The following table gives the density and volume per atom of 8 crystals that contain boron, as calculated with PBE in VASP 6.6.1. The mean atomic mass given in the table was not a result of the calculations but followed directly from the chemical formula.

| crystal | density (g/cm³) | mean atomic mass (u) | volume per atom (Å³) |
|---|---|---|---|
| B4PN3 (Pm-3m) | 3.5 | 15 | 6.99 |
| HfVB4 (Immm) | 8.4 | 45 | 9.00 |
| WMoB4 (P-6m2) | 9.7 | 54 | 9.23 |
| YAl3B2N6 (P3m1) | 3.7 | 23 | 10.19 |
| Hf2Nb4B2C3 (C2) | 9.1 | 71 | 13.11 |
| Y3In2BN6 (P4mm) | 6.1 | 49 | 13.50 |
| GaBAs2 (P3m1) | 5.1 | 58 | 18.60 |
| Sc2PbB2Se7 (R32) | 3.5 | 73 | 34.62 |

On the whole, the volume per atom increased with the mean atomic mass, so that crystals with a higher mean atomic mass mostly had a larger volume per atom. A comparison of HfVB4 and YAl3B2N6 gave a contrary result: HfVB4 had a higher mean atomic mass (45 u, against 23 u for YAl3B2N6), but its volume per atom was smaller (9.00 Å³, against 10.19 Å³).

PBE is known to give somewhat larger volumes than measurement, leading to slightly underestimated densities.